### Calculated change in volume per atom, maximum gap near the Fermi level and maximum atomic spin moment for point defects in crystals that contain silicon

The table lists the change in volume per atom, maximum gap near the Fermi level and maximum atomic spin moment of 8 point defects in crystals that contain silicon, calculated with HSE06 in VASP.

```
crystal,crystal structure,defect,change in volume (%),max. gap near the Fermi level (eV),max. spin moment of an atom (μB)
SiN2,Pa-3,"Se-doped, cell of 24 atoms",9.0,2.8,0.31
SiO2,P6_322,"Br-doped, cell of 36 atoms",2.1,3.9,0.19
Si,Cmcm,"Mo-doped, cell of 36 atoms",1.2,0.8,1.74
Si2SnN4,Cc,"C-doped, cell of 28 atoms",1.1,2.4,0.40
SiC2N4,Pn-3m,"Ga-doped, cell of 56 atoms",0.7,3.7,0.33
ZnSiO3,R3m,8.33% N,0.4,2.5,0.59
Sc2Si2O7,C2/m,"Mn-doped, cell of 33 atoms",-1.1,3.1,3.79
Si3Bi2O9,P6_3/m,"Ti-doped, cell of 28 atoms",-2.9,3.4,0.87
```

In most cases, a crystal with a larger change in volume per atom has a smaller maximum atomic spin moment. The tendency does not hold for Mo-doped Si and Ga-doped SiC2N4: Mo-doped Si has the larger change in volume per atom, 1.2 % against 0.7 %, but a larger maximum atomic spin moment, 1.74 μB against 0.33 μB. Grouping the crystals helps here: the 3 that contain nitrogen have a mean maximum atomic spin moment of 0.35 μB, the rest a mean of 1.44 μB.